## Computed density and volume per atom across crystals that contain iridium

The values below are density and volume per atom of 10 crystals that contain iridium, computed with PBE as implemented in CP2K 2026.2. Values of mean atomic mass follow from each formula and are not outputs of the calculations.

<table>
<tr><th>crystal</th><th>structure</th><th>density (g/cm³)</th><th>volume per atom (Å³)</th><th>mean atomic mass (u)</th></tr>
<tr><td>VIr3O8</td><td>C2/m</td><td>9.821</td><td>10.6</td><td>63</td></tr>
<tr><td>CoIrSi2</td><td>P2_1</td><td>10.371</td><td>12.3</td><td>77</td></tr>
<tr><td>Al3Co2Ir</td><td>P-3m1</td><td>8.773</td><td>12.3</td><td>65</td></tr>
<tr><td>NiIr</td><td>P4/mmm</td><td>16.337</td><td>12.8</td><td>125</td></tr>
<tr><td>Al3CoPtIr</td><td>P4mm</td><td>10.902</td><td>13.4</td><td>88</td></tr>
<tr><td>PtIr3Si4</td><td>P4mm</td><td>12.891</td><td>14.2</td><td>111</td></tr>
<tr><td>RhIr</td><td>P4/mmm</td><td>17.178</td><td>14.3</td><td>148</td></tr>
<tr><td>Ir2SiGe</td><td>Pmm2</td><td>13.833</td><td>14.6</td><td>121</td></tr>
<tr><td>PdIr</td><td>P4/mmm</td><td>16.730</td><td>14.8</td><td>149</td></tr>
<tr><td>Ga3Ir</td><td>P4_2/mnm</td><td>9.122</td><td>18.3</td><td>100</td></tr>
</table>

Most crystals with a larger volume per atom also show a higher mean atomic mass, although the pattern is not strict. Compare Ga3Ir and NiIr: the volume per atom is 18.3 Å³ for Ga3Ir and 12.8 Å³ for NiIr, yet the mean atomic mass of Ga3Ir, 100 u, is lower than that of NiIr, 125 u. The largest volume per atom in the table belongs to Ga3Ir (18.3 Å³), the smallest to VIr3O8 (10.6 Å³).